# Calculated density of states near the Fermi level, degree of spin polarisation near the Fermi level and maximum atomic spin moment across crystals that contain nickel

For 12 crystals that contain nickel, the density of states near the Fermi level, degree of spin polarisation near the Fermi level and maximum atomic spin moment listed here were calculated with LDA, using VASP. The structures used here had been relaxed beforehand with PBEsol.

| crystal | DOS within 0.2 eV of the Fermi level (states/eV per atom) | degree of spin polarisation (%) | max. spin moment of an atom (μB) |
|---|---|---|---|
| ThNi5 (P6/mmm) | 1.2 | 12 | 0.156 |
| Co3NiSiGe (P3m1) | 0.9 | 4 | 0.169 |
| NiCu3Pt (R3m) | 0.8 | 37 | 0.354 |
| AlCoNiCu (I-4m2) | 1.2 | 52 | 0.494 |
| Ni7Pt (C2/m) | 1.7 | 71 | 0.673 |
| Ni6PdPt (Pmm2) | 1.9 | 76 | 0.674 |
| CoNiW2Si2 (R-3m) | 0.6 | 4 | 0.768 |
| Cd2Co3Ni3N2 (P4mm) | 0.8 | 21 | 0.988 |
| Fe4Co3Ni (Im-3m) | 1.2 | 75 | 2.567 |
| FeNi3Pd2 (P4mm) | 1.4 | 66 | 2.651 |
| Fe2CoNi4Pd (Pmmm) | 0.8 | 56 | 2.756 |
| FeNiPt2 (P4/mmm) | 1.0 | 55 | 2.967 |

As a rule, the density of states near the Fermi level tends to be higher where the degree of spin polarisation near the Fermi level is higher. For Fe2CoNi4Pd, the degree of spin polarisation near the Fermi level of 56 % exceeds the 12 % of ThNi5, yet its density of states near the Fermi level is lower, 0.8 states/eV per atom against 1.2 states/eV per atom, contrary to the trend. At the top of the range in density of states near the Fermi level stands Ni6PdPt with 1.9 states/eV per atom, while CoNiW2Si2, with 0.6 states/eV per atom, sits at the bottom.

Not all of these crystals are necessarily makeable, and calculations of this kind do not settle the question. Some exist only on paper.